**Crystals of space group I4/mmm: calculated elastic constant C33, elastic constant C44, Poisson's ratio and formation energy**

Calculated values only: elastic constant C33, elastic constant C44, Poisson's ratio and formation energy of 9 crystals of space group I4/mmm, obtained with UPET 0.3.1 at the PET-OMat-S level.

| crystal | C33 (GPa) | C44 (GPa) | Poisson's ratio | formation energy (eV/atom) |
|---|---|---|---|---|
| LuPd2 | 168 | 32.4 | 0.3953 | −0.8407 |
| Nb2VCN2 | 422 | 89.5 | 0.2870 | −0.8008 |
| CaMnBiAs | 63 | 17.3 | 0.2762 | −0.4388 |
| Al2Fe | 195 | 153.8 | 0.2195 | −0.3612 |
| TaW2N3 | 291 | 21.9 | 0.3690 | −0.3371 |
| TaRe2 | 453 | 144.9 | 0.3001 | −0.1024 |
| Al3Mo2 | 267 | 76.6 | 0.2890 | −0.0994 |
| NbW8 | 472 | 113.8 | 0.3046 | −0.0267 |
| NiAgSn | 152 | 36.8 | 0.3462 | −0.0145 |

No clear relation between elastic constant C44 and formation energy shows up in this table. Between LuPd2 (−0.8407 eV/atom) and NiAgSn (−0.0145 eV/atom) lies the whole spread of formation energy in this table.